For 6 crystals that contain barium, the band gap and net spin moment per atom were computed with optB88-vdW using SIESTA 5.4.2, and the results are collected in the following table. All structures were relaxed beforehand with PBE, and these geometries were kept for the present calculations.

| crystal | structure | band gap (eV) | net moment per atom (μB) |
|---|---|---|---|
| BaCrSb2 | I4/mmm | 0.0 | 0.00 |
| Ba2TaRuO6 | Fm-3m | 0.0 | 0.10 |
| Ba2ZrRuO6 | Fm-3m | 0.0 | 0.20 |
| BaNiF4 | Cmc2_1 | 0.9 | 0.33 |
| Ba2TaFeO6 | Fm-3m | 0.2 | 0.50 |
| BaMnF4 | Cmc2_1 | 2.0 | 0.83 |

The smallest net spin moment per atom was calculated for BaCrSb2, 0.00 μB, whereas BaMnF4 reaches the largest net spin moment per atom in the set, 0.83 μB. In general, the band gap is larger where the net spin moment per atom is larger. A counterexample is Ba2TaFeO6, whose net spin moment per atom (0.50 μB) is larger than that of BaNiF4 (0.33 μB) but whose band gap (0.2 eV) is smaller than the value for BaNiF4 (0.9 eV).